### Films that contain silver and their mean nearest-neighbour distance and surface energy

I calculated the mean nearest-neighbour distance and surface energy of 14 films that contain silver with PET-OMat-S, running UPET 0.3.1, and set out the values in the table below.

```
crystal          crystal structure    film  mean nearest-neighbour distance (Å)  surface energy (J/m²)
CsAgCl2(001)                  Cmcm   8.7 Å                                2.808                    0.1
Ag2S(010)                     Cmcm   7.4 Å                                2.405                    0.1
AgCl(001)                rock salt  11.2 Å                                2.767                    0.1
CuAgAs2Te2(100)             Pmn2_1   6.5 Å                                2.535                    0.2
In2AgSn(110)                P4/mmm   7.0 Å                                3.070                    0.4
LiAg2(0001)                  P-3m1  20.6 Å                                2.757                    0.5
InCuAgPd(11-20)               P3m1   9.1 Å                                2.593                    0.6
SrAg2As2(100)               P4/nmm   8.8 Å                                2.781                    0.6
CuAg2Sn(100)                  Pmmn   9.4 Å                                2.822                    0.6
SrAgAs(11-20)             P6_3/mmc   4.4 Å                                2.779                    0.7
MgAg3(111)              Cu3Au type   7.1 Å                                2.929                    0.8
Al2NiAg(010)                  C2/m   5.7 Å                                2.499                    1.2
AlCoAg(100)                   I4mm   8.7 Å                                2.475                    1.4
CrAgO2(10-10)                 R-3m   5.2 Å                                1.941                    1.7
```

Between mean nearest-neighbour distance and surface energy the table shows no evident connection. Similar mean nearest-neighbour distances do not imply similar surface energies, as CuAgAs2Te2(100) and Al2NiAg(010) show: 2.535 Å and 2.499 Å in mean nearest-neighbour distance, but 0.2 J/m² and 1.2 J/m² in surface energy. The largest mean nearest-neighbour distance in the table belongs to In2AgSn(110) and the smallest to CrAgO2(10-10).